The following values of lattice parameter a and formation energy were obtained by calculation for 13 crystals of space group P31m. All calculations used PBE as implemented in the unnamed code.

\begin{tabular}{lrr}
\hline
crystal & a (Å) & formation energy (eV/atom) \\
\hline
B6SbP2N3 & 5.193 & 0.16 \\
Mg2ZnSi3N6 & 5.349 & -0.68 \\
Ga2InB3P3N3 & 5.655 & -0.30 \\
MgZn3Cd2O6 & 5.889 & -1.46 \\
Ga6As3PN2 & 6.477 & -0.17 \\
AlIn5P3N3 & 6.553 & 0.01 \\
PtSn2 & 6.575 & -0.34 \\
PtBi2 & 6.689 & -0.22 \\
Zn3Pb3TeSe3S2 & 7.161 & -0.47 \\
GaIn5As3P3 & 7.323 & -0.24 \\
Zr5Mn5Si6 & 7.398 & -0.49 \\
Cd3Hg3TeSe2S3 & 7.535 & -0.38 \\
Hg6Te2SeS3 & 7.657 & -0.13 \\
\hline
\end{tabular}

The values of the formation energy and of the lattice parameter a appear unrelated in this table. The highest formation energy in the table is that of B6SbP2N3, at 0.16 eV/atom, and the lowest is that of MgZn3Cd2O6, at -1.46 eV/atom.